Maximum shift of a host atom, defect formation energy, gap between filled and empty levels and outward shift of the neighbours across a set of point defects in crystals that contain zirconium

We start from 8 point defects in crystals that contain zirconium. For each of them the table gives the maximum shift of a host atom, defect formation energy, gap between filled and empty levels and outward shift of the neighbours, calculated at the PBE+D3(BJ) level with VASP 6.6.1.

```
crystal,crystal structure,defect,max. shift of a host atom (Å),defect formation energy (eV),gap between filled and empty levels (eV),mean outward shift of neighbours (Å)
ZrCl4,P2/c,"Cl vacancy (2-fold site), cell of 29 atoms",0.4,1.42,0.36,0.320
CeZrS2O2,R3m,"Ce vacancy, cell of 23 atoms",2.1,6.71,0.78,0.136
ZrHfSe2S2,P3m1,"Zr vacancy, cell of 23 atoms",1.1,6.49,0.76,0.163
ZrS2,CdI2 type,"S-on-Zr antisite, −4.5% biaxial strain in the (0001) plane, cell of 27 atoms",0.1,1.15,0.49,-0.065
ZrSn2S6,C2/m,"S vacancy (next to 2 Sn and 1 Zr), cell of 26 atoms",0.6,1.90,0.31,0.091
ZrHf3Te3Se5,Pm,"Zr-on-Hf antisite (site 3 of 3), cell of 24 atoms",0.0,-0.12,0.00,0.019
ZrHf3S8,P-3m1,"S vacancy (site 1 of 4), cell of 35 atoms",0.3,4.08,0.00,0.320
ZrSnSe4,P-3m1,"Sn vacancy, cell of 23 atoms",1.5,3.06,0.07,-0.265
```

In most cases, the crystal with the higher defect formation energy also has the larger maximum shift of a host atom. The S vacancy in ZrHf3S8 and the S vacancy in ZrSn2S6 go against this. The defect formation energy is higher for the S vacancy in ZrHf3S8 (4.08 eV) than for the S vacancy in ZrSn2S6 (1.90 eV), whereas the maximum shift of a host atom of the S vacancy in ZrHf3S8, 0.3 Å, is smaller than that of the S vacancy in ZrSn2S6, 0.6 Å. No crystal in the table exceeds the Ce vacancy in CeZrS2O2 in maximum shift of a host atom (2.1 Å), and none falls below the Zr-on-Hf antisite in ZrHf3Te3Se5 (0.0 Å).

The defect energies are for neutral defects, with atoms exchanged with the pure elements.